Computed density and volume per atom for a set of crystals of space group Pm

The following table gathers calculated values of the density and volume per atom for 7 crystals of space group Pm. All of them come from PBEsol calculations carried out in VASP.

| crystal | density (g/cm³) | volume per atom (Å³) |
|---|---|---|
| HfTiV2O8 | 3.8 | 16.608 |
| Pd3IrSi3Ge | 9.4 | 14.756 |
| Pt2Ru2Si3Ge | 10.9 | 14.321 |
| Ge5C3 | 5.8 | 14.196 |
| TiAl4CoNi2 | 5.0 | 13.885 |
| Zr3Si2GeN8 | 4.5 | 13.589 |
| Co6Ni2SiGe3 | 9.0 | 10.985 |

Of the crystals in the table, HfTiV2O8 has the largest volume per atom, at 16.608 Å³, and Co6Ni2SiGe3 the smallest, at 10.985 Å³. In this table, the density and the volume per atom show no clear relation to each other.

To obtain the density, divide the mean atomic mass in u by the volume per atom in Å³, then multiply by 1.6605 to express it in g/cm³. A useful split is between the 4 crystals that contain silicon and the others. The mean volume per atom is 13.413 Å³ for the former and 14.896 Å³ for the latter.

Not every crystal considered here need be one that can be made. Some exist only on paper, and calculations of this kind cannot settle the question.